# Crystals of three elements: calculated volume per atom and effective electron mass

Using AM05 within SIESTA, we calculated the volume per atom and effective electron mass of 9 crystals of three elements. The results are collected in the table.

```
crystal,structure,volume per atom (Å³),electron mass (mₑ)
MnHgS2,Cm,22.816,0.182
ScAuO2,P6_3/mmc,13.617,0.608
Zn5CdO6,Cm,12.497,0.126
Ga3As2P,P3m1,22.239,0.053
La3ScO6,R3,15.535,0.826
MgZnO2,P4/mmm,9.620,0.233
Cd3SeS2,Imm2,25.790,0.106
ZnPbTe2,R3m,36.907,0.408
CdZnS2,P-4m2,22.428,0.147
```

Within this table, no clear relation between the volume per atom and the effective electron mass is apparent. Crystals that contain oxygen, 4 in number, show a mean effective electron mass of 0.448 mₑ, whereas the others show a mean of 0.179 mₑ.